Volume per atom and density for a set of crystals of space group I4/mcm

The following values of the volume per atom and density refer to 10 crystals of space group I4/mcm and were obtained from PET-OMat-S calculations performed with UPET 0.3.1. While the other quantities are calculated, the mean atomic mass is fixed by the chemical formula.

| crystal | volume per atom (Å³) | mean atomic mass (u) | density (g/cm³) |
|---|---|---|---|
| CoPb2 | 21.793 | 158 | 12.0 |
| W5Ge3 | 15.494 | 142 | 15.2 |
| Ta2Ni | 15.624 | 140 | 14.9 |
| Hf2Al | 20.372 | 128 | 10.4 |
| CoSn2 | 18.588 | 99 | 8.8 |
| CoGe2 | 14.201 | 68 | 8.0 |
| MnCdO3 | 10.873 | 43 | 6.6 |
| SrMnO3 | 11.665 | 38 | 5.4 |
| ScGaO3 | 10.663 | 33 | 5.1 |
| CaMnO3 | 10.826 | 29 | 4.4 |

For most pairs of crystals in the table, the one with the higher mean atomic mass also has the larger volume per atom. An exception is W5Ge3 compared with Hf2Al: its mean atomic mass is higher, 142 u against 128 u, yet its volume per atom, 15.494 Å³, is smaller than the 20.372 Å³ of Hf2Al.